Summary: distance to the site's neighbours, substitution energy and change in volume per atom of point defects in crystals that contain oxygen

Using MACE with MACE-MPA-0+D3(BJ), I calculated the distance to the site's neighbours, substitution energy and change in volume per atom of 9 point defects in crystals that contain oxygen, and these are the values.

```json
[
  {"crystal": "Ca3SnO", "crystal structure": "Pm-3m", "defect": "Bi-doped, cell of 40 atoms", "mean distance to neighbours (Å)": 3.46, "substitution energy (eV)": 0.022, "change in volume (%)": 0.18},
  {"crystal": "K2ZrO3", "crystal structure": "Pnma", "defect": "Ba-doped, cell of 24 atoms", "mean distance to neighbours (Å)": 2.77, "substitution energy (eV)": -0.586, "change in volume (%)": 0.87},
  {"crystal": "GaInO3", "crystal structure": "R32", "defect": "Hg-doped, cell of 40 atoms", "mean distance to neighbours (Å)": 2.35, "substitution energy (eV)": 4.675, "change in volume (%)": 2.64},
  {"crystal": "AlCuO2", "crystal structure": "P6_3/mmc", "defect": "P-doped, cell of 32 atoms", "mean distance to neighbours (Å)": 2.20, "substitution energy (eV)": 7.207, "change in volume (%)": 4.42},
  {"crystal": "ZnN2O6", "crystal structure": "Pa-3", "defect": "Ga-doped, cell of 36 atoms", "mean distance to neighbours (Å)": 2.05, "substitution energy (eV)": -0.105, "change in volume (%)": 0.01},
  {"crystal": "TaNbO5", "crystal structure": "Pmn2_1", "defect": "N-doped, cell of 28 atoms", "mean distance to neighbours (Å)": 2.03, "substitution energy (eV)": 4.132, "change in volume (%)": 0.26},
  {"crystal": "ZnO", "crystal structure": "rock salt", "defect": "Al-doped, cell of 32 atoms", "mean distance to neighbours (Å)": 1.97, "substitution energy (eV)": -2.652, "change in volume (%)": -0.30},
  {"crystal": "HfTi3O8", "crystal structure": "C222", "defect": "N-doped, cell of 36 atoms", "mean distance to neighbours (Å)": 1.96, "substitution energy (eV)": 4.073, "change in volume (%)": -0.02},
  {"crystal": "ZnGeO3", "crystal structure": "Pnma", "defect": "Si-doped, cell of 40 atoms", "mean distance to neighbours (Å)": 1.83, "substitution energy (eV)": -2.624, "change in volume (%)": -1.43}
]
```

In general, where the change in volume per atom is larger, the distance to the site's neighbours tends to be larger too. Compared with Bi-doped Ca3SnO, P-doped AlCuO2 has a larger change in volume per atom (4.42 % against 0.18 %) and still a distance to the site's neighbours that is smaller (2.20 Å against 3.46 Å). Split by whether they contain zinc, the crystals give mean distances to the site's neighbours of 1.95 Å (the 3 that do) and 2.46 Å (the rest).

Defect energies here are for neutral defects, with atoms exchanged with the pure elements.